The values in the following table, the change in volume per atom and distance to the site's neighbours of 20 point defects in crystals that contain aluminium, were obtained from r2SCAN+SOC calculations in the unnamed code.

```
crystal      crystal structure                                           defect  change in volume (%)  mean distance to neighbours (Å)
YAl2               cubic Laves                       Zr-doped, cell of 24 atoms                -1.757                           3.2439
MnAl12                    Im-3                       Cd-doped, cell of 26 atoms                 1.425                           2.8322
Ga3AlAs4                 P-4m2  8.33% Sn, +1% biaxial strain in the (001) plane                 1.497                           2.6340
LiZrAlPd                 F-43m                       Ta-doped, cell of 32 atoms                -0.741                           2.6844
Nb4Al3                  P6/mmm                       Zn-doped, cell of 28 atoms                -0.353                           2.8059
Al5Mo                     R-3c                        V-doped, cell of 48 atoms                -0.206                           2.7534
Nb2AlC                P6_3/mmc                                           25% Cd                 2.501                           3.0990
AlCo                 CsCl type                       Si-doped, cell of 32 atoms                -0.657                           2.3929
AlRu                 CsCl type                       Re-doped, cell of 32 atoms                 0.561                           2.5705
AlGa3O6                     R3                       Zr-doped, cell of 40 atoms                 4.738                           2.0866
TaAl3                   I4/mmm                        W-doped, cell of 36 atoms                -0.631                           2.8002
Ti2AlC                P6_3/mmc                        V-doped, cell of 32 atoms                -1.007                           2.0298
Al6Ni3PtRu2             P4/mmm                                         16.7% Ge                 1.457                           2.8011
Ti4AlRu5                P4/mmm                                         12.5% Hf                 1.782                           2.8613
ScAl2              cubic Laves                       Hf-doped, cell of 24 atoms                -0.781                           3.1437
AlAgO2                    R-3m                       Sn-doped, cell of 28 atoms                 5.450                           2.0546
YAl2N3                  P2_1/m                        O-doped, cell of 24 atoms                -1.204                           2.2769
AlPt3               Cu3Au type                       Au-doped, cell of 32 atoms                 0.469                           2.7785
AlCo2Si2                 P-3m1                       Mn-doped, cell of 30 atoms                 0.588                           2.4567
TiAl3                   I4/mmm                                         4.17% Hg                 1.002                           2.8157
```

At 3.2439 Å, the distance to the site's neighbours of Zr-doped YAl2 is the largest in the table. At the other end stands V-doped Ti2AlC, whose distance to the site's neighbours of 2.0298 Å is the smallest. The change in volume per atom does not follow the distance to the site's neighbours in any clear way here.